This entry collects distance to the site's neighbours and change in volume per atom for 19 point defects in crystals that contain gold. The values come from PBE calculations carried out in VASP 6.6.1.

<table>
<tr><th>crystal</th><th>crystal structure</th><th>defect</th><th>mean distance to neighbours (Å)</th><th>change in volume (%)</th></tr>
<tr><td>Au2Bi</td><td>cubic Laves</td><td>Ga-doped, cell of 24 atoms</td><td>3.355</td><td>-0.9</td></tr>
<tr><td>Au2PbP2</td><td>Cmcm</td><td>25% Al</td><td>3.153</td><td>-1.4</td></tr>
<tr><td>Hf2Au</td><td>I4/mmm</td><td>10% Nb</td><td>3.080</td><td>-1.0</td></tr>
<tr><td>Au5Sn</td><td>R32</td><td>In-doped, cell of 24 atoms</td><td>2.978</td><td>-0.3</td></tr>
<tr><td>Ag2Au</td><td>CdI2 type</td><td>5.56% In</td><td>2.959</td><td>0.9</td></tr>
<tr><td>Au</td><td>hcp</td><td>In-doped, cell of 36 atoms</td><td>2.957</td><td>0.5</td></tr>
<tr><td>ZnAu</td><td>CsCl type</td><td>6.25% In</td><td>2.886</td><td>1.3</td></tr>
<tr><td>LiAuS</td><td>Fddd</td><td>Bi-doped, cell of 24 atoms</td><td>2.875</td><td>4.4</td></tr>
<tr><td>InAuSb2</td><td>R3m</td><td>Sn-doped, cell of 28 atoms</td><td>2.858</td><td>0.0</td></tr>
<tr><td>Be4CdAu3</td><td>R3</td><td>12.5% Zn</td><td>2.857</td><td>3.9</td></tr>
<tr><td>AuSb2</td><td>Pa-3</td><td>25% Zn</td><td>2.805</td><td>-0.7</td></tr>
<tr><td>CuAu5Sn6</td><td>P-3m1</td><td>20% Pd</td><td>2.804</td><td>-2.6</td></tr>
<tr><td>CuAuSnBi</td><td>P3m1</td><td>Ga-doped, cell of 36 atoms</td><td>2.782</td><td>-0.8</td></tr>
<tr><td>Au2PTe3I2</td><td>Pm</td><td>8.33% Se, −1% biaxial strain in the (001) plane</td><td>2.580</td><td>-0.8</td></tr>
<tr><td>AlAuS2</td><td>P6_3/mmc</td><td>12.5% Cd</td><td>2.551</td><td>0.6</td></tr>
<tr><td>KAuF4</td><td>I4/mcm</td><td>Se-doped, cell of 24 atoms</td><td>2.360</td><td>6.4</td></tr>
<tr><td>Au2S</td><td>Pn-3m</td><td>P-doped, cell of 24 atoms</td><td>2.285</td><td>0.4</td></tr>
<tr><td>GaAuO2</td><td>P6_3/mmc</td><td>12.5% Zn</td><td>2.101</td><td>0.0</td></tr>
<tr><td>AlAuC2N4</td><td>C2/m</td><td>25% B</td><td>1.341</td><td>-2.4</td></tr>
</table>

In terms of change in volume per atom, Se-doped KAuF4 comes top with 6.4 % and CuAu5Sn6 with 20% Pd bottom with -2.6 %. The distance to the site's neighbours and the change in volume per atom do not appear to be related in any consistent way here. Although the distance to the site's neighbours is nearly equal for Sn-doped InAuSb2 and Be4CdAu3 with 12.5% Zn (2.858 Å against 2.857 Å), their change in volume per atom differs markedly: 0.0 % against 3.9 %.